Point defects in crystals that contain sulfur: gap between filled and empty levels and maximum shift of a host atom

The table below gives the gap between filled and empty levels and maximum shift of a host atom of 11 point defects in crystals that contain sulfur, calculated with r2SCAN+D3(BJ) in VASP 6.6.1.

| crystal | crystal structure | defect | gap between filled and empty levels (eV) | max. shift of a host atom (Å) |
|---|---|---|---|---|
| Sb6Te6Se2S | Cm | Sb-on-Te antisite (site 1 of 4), cell of 30 atoms | 0.0 | 0.20 |
| Ga3InTe2S2 | P3m1 | H interstitial, cell of 33 atoms | 0.0 | 0.65 |
| Mo2TeSeS2 | P3m1 | Se vacancy, cell of 23 atoms | 0.0 | 0.04 |
| Ga8Te4Se3S | P3m1 | Se vacancy (site 1 of 3), cell of 47 atoms | 0.5 | 0.71 |
| W2Mo2TeS7 | P3m1 | W vacancy (site 1 of 2), cell of 35 atoms | 0.5 | 0.32 |
| HfSnSe3S | P3m1 | Se-on-Sn antisite, cell of 24 atoms | 0.7 | 0.05 |
| ZrSnSeS3 | P3m1 | S-on-Sn antisite, cell of 24 atoms | 0.8 | 0.45 |
| Hf2SeS3 | P3m1 | S-on-Se antisite, cell of 24 atoms | 1.1 | 0.02 |
| Sn4SeS7 | Cm | Se-on-Sn antisite (site 4 of 4), cell of 24 atoms | 1.1 | 0.04 |
| Al4Se3S | Cm | S interstitial, cell of 33 atoms | 1.6 | 2.91 |
| Hg2SO4 | P2/c | O vacancy (site 1 of 2), cell of 27 atoms | 2.5 | 1.20 |

Among these crystals, the S interstitial in Al4Se3S has the largest maximum shift of a host atom (2.91 Å) and the S-on-Se antisite in Hf2SeS3 the smallest (0.02 Å). The gap between filled and empty levels does not follow the maximum shift of a host atom in any clear way across this set.